## A table of density of states near the Fermi level and net spin moment per atom for films that contain platinum

The density of states near the Fermi level and net spin moment per atom of 14 films that contain platinum fill the table below. None of these numbers is measured. VASP computes them all with r2SCAN. We take the structures as relaxed with PBEsol and do not relax them again.

| crystal | crystal structure | film | DOS within 0.2 eV of the Fermi level (states/eV per atom) | net moment per atom (μB) |
|---|---|---|---|---|
| CePt(110) | Cmcm | 3.6 Å | 1.2 | 0.553 |
| CoNiPt(110) | I4mm | 5.6 Å | 1.0 | 1.105 |
| VPt3(100) | I4/mmm | 3.8 Å | 1.0 | 0.314 |
| Ni2CuPt(001) | – | 8 Å, Pt at the surface | 1.0 | 0.395 |
| Ti3Au2Pt(110) | – | 7 Å, Pt at the surface | 0.9 | 0.307 |
| FePt(110) | – | 8 Å, Fe at the surface | 0.9 | 1.792 |
| Ni3Cu2Pt(11-20) | – | 7 Å, Pt at the surface | 0.9 | 0.389 |
| CoPt(001) | P2/m | 19.4 Å | 0.9 | 1.154 |
| FeNi2Pt(110) | Pmmm | 8.4 Å | 0.9 | 1.234 |
| FePt3(111) | Cu3Au type | 6.7 Å | 0.8 | 1.139 |
| FeCoPt(100) | Imm2 | 5.3 Å | 0.8 | 1.824 |
| FePt2Ru(110) | – | 8 Å, Ru at the surface | 0.7 | 1.422 |
| MnFe2NiPt2(110) | P4/mmm | 3.8 Å | 0.7 | 2.011 |
| MnAlPt(11-20) | P6_3/mmc | 4.3 Å | 0.7 | 1.395 |

Sort the crystals by density of states near the Fermi level, and their net spin moments per atom mostly run the other way. With a density of states near the Fermi level of 1.2 states/eV per atom, CePt(110) outranks Ti3Au2Pt(110) at 0.9 states/eV per atom. Its net spin moment per atom, however, comes out larger: 0.553 μB for CePt(110) against 0.307 μB for Ti3Au2Pt(110). The largest net spin moment per atom belongs to MnFe2NiPt2(110) (2.011 μB) and the smallest to Ti3Au2Pt(110) (0.307 μB).